The table lists 13 crystals of three elements with their net spin moment per atom outside the frozen 4f shells and volume per atom, calculated with PBE in VASP.

| crystal | net moment per atom, without frozen 4f (μB) | volume per atom (Å³) |
|---|---|---|
| TmMn9Ag2 (P6_3/mmc) | 0.41 | 14.2 |
| Sm3GaCo3 (Cmcm) | 0.00 | 19.8 |
| Er3Co2Si3 (Cmcm) | 0.09 | 17.7 |
| Ho2Co3C6 (Cmmm) | 0.00 | 9.2 |
| NdYCr6 (R3m) | 0.14 | 16.2 |
| TmCr2B2 (Cmcm) | 0.00 | 12.1 |
| Dy3Mn2C6 (P6_3/m) | 0.21 | 12.8 |
| NdCo4C (P6/mmm) | 0.47 | 12.5 |
| Nd3Mn8Sn4 (P6_3mc) | 1.00 | 19.2 |
| Pr2NiAs2 (P6_3/mmc) | 0.00 | 23.2 |
| Ho3Mn11C4 (Cmmm) | 0.00 | 12.2 |
| Dy2Tl3Ni6 (R-3c) | 0.00 | 17.4 |
| Er3Co13C2 (P6/mmm) | 0.71 | 12.5 |

In this set, the net spin moment per atom outside the frozen 4f shells and the volume per atom appear unrelated. Mean net spin moment per atom outside the frozen 4f shells: 0.54 μB for the 3 crystals that contain neodymium, 0.14 μB for all others.